**Crystals that contain silicon compared by elastic constant C44, volume per atom and maximum zone-centre phonon frequency without LO shift**

This table collects 13 crystals that contain silicon together with their elastic constant C44, volume per atom and maximum zone-centre phonon frequency without LO shift. The values come from calculations with PET-OMat-S, run in UPET. You do not need a calculation for the mean atomic mass: it comes straight from the formula.

```
crystal       structure  mean atomic mass (u)  C44 (GPa)  volume per atom (Å³)  max. phonon at Γ, no LO shift (cm⁻¹)
TiSi4C5            P3m1                  22.0      56.31                  11.1                                   871
HfSi2C3            P3m1                  45.1      30.31                  12.4                                   840
Si8PbC              R3m                  44.4      26.98                  20.0                                   730
ZrMoSiC             R3m                  56.8      14.08                  14.6                                   603
HfSiN2           P4/mmm                  58.6      23.15                  11.2                                   498
Ti2V2Si4As3P       I4mm                  47.1      86.97                  14.9                                   475
CrIr3Si4             R3                  92.6      44.69                  13.6                                   442
Zr2TaSi2         P4/mbm                  83.9     107.97                  17.7                                   429
SmNi2Si3         P6/mmm                  58.7      61.78                  14.5                                   421
SrIn2Si2         I4/mmm                  74.7       1.74                  25.1                                   371
Nb3Co3SiGe2       P-62m                  69.9     119.98                  14.1                                   369
TiSi3Ge4          P-43m                  52.8      29.17                  23.2                                   354
ZnFe6Si            R-3m                  53.6      54.29                  11.3                                   342
```

For this set of crystals, there is no clear link between the volume per atom and the elastic constant C44. For ZrMoSiC, the volume per atom is 14.6 Å³ and the elastic constant C44 is 14.08 GPa. For SmNi2Si3, the volume per atom is close at 14.5 Å³, but the elastic constant C44 is clearly different at 61.78 GPa.

One caution: these calculations can't show whether every crystal here can be made. Some are only known on paper.